For 6 crystals of space group P4/nmm, the volume per atom and density are given in the following table. The values were obtained from calculations with PBE in VASP. The mean atomic mass in the table is not a result of the calculations. It follows directly from the formula.

```
crystal   volume per atom (Å³)  density (g/cm³)  mean atomic mass (u)
HfAu                      19.6            15.94                187.73
Sc2Ga5As                  18.4             5.79                 64.18
PrAlF                     18.8             5.50                 62.30
ZrSiS                     17.1             4.91                 50.46
Al4Ni                     15.8             3.51                 33.32
CaClF                     17.7             2.96                 31.51
```

As a rule, crystals with a higher density are seen to have a larger volume per atom as well, although there are exceptions. An exception to this tendency is formed by Sc2Ga5As and PrAlF. The density of Sc2Ga5As is higher (5.79 g/cm³ against 5.50 g/cm³), yet its volume per atom (18.4 Å³) is smaller than that of PrAlF (18.8 Å³). The relation used here is simple: density is the mean atomic mass divided by the volume per atom. For a mass in u and a volume in Å³, the value in g/cm³ is found by multiplying by 1.6605. The largest volume per atom in the table is found for HfAu (19.6 Å³), and the smallest volume per atom for Al4Ni (15.8 Å³).